### Maximum atomic spin moment, density of states near the Fermi level and work function in films that contain nickel

The table lists the maximum atomic spin moment, density of states near the Fermi level and work function of 9 films that contain nickel. All values were calculated with PBEsol in SIESTA. Before these calculations, the structures were relaxed with PBE.

| crystal | crystal structure | film | max. spin moment of an atom (μB) | DOS within 0.2 eV of the Fermi level (states/eV per atom) | work function (eV) |
|---|---|---|---|---|---|
| Ni3Pt(100) | C2/m | 8.5 Å | 0.76 | 1.72 | 5.30 |
| Ni3Pd2(001) | C2/m | 16.4 Å | 0.88 | 1.67 | 4.63 |
| FeNi3(100) | I4/mmm | 5.3 Å | 3.09 | 1.24 | 4.56 |
| CoNi2Cu3(110) | Pmmm | 6.2 Å | 1.80 | 0.97 | 4.99 |
| Fe2CoNiB2(110) | Fmm2 | 3.6 Å | 2.68 | 0.88 | 4.24 |
| FeNi(110) | P4/mmm | 8.9 Å | 2.97 | 0.86 | 4.36 |
| CrNiTe2(010) | Imm2 | 17.1 Å | 4.03 | 0.70 | 4.48 |
| Al2CoNi(110) | – | 10 Å, Al at the surface | 0.26 | 0.59 | 4.70 |
| MnNiSb(110) | half-Heusler | 8.3 Å | 4.10 | 0.34 | 4.24 |

MnNiSb(110) has the largest maximum atomic spin moment in the table, 4.10 μB. Al2CoNi(110) has the smallest maximum atomic spin moment, 0.26 μB. As a rule, the maximum atomic spin moment is smaller where the work function is larger. The rule is not strict. Not every pair fits. For CrNiTe2(010) the work function is 4.48 eV and the maximum atomic spin moment is 4.03 μB. For Fe2CoNiB2(110) they are 4.24 eV and 2.68 μB. The maximum atomic spin moment of CrNiTe2(010) is larger, although its work function is larger.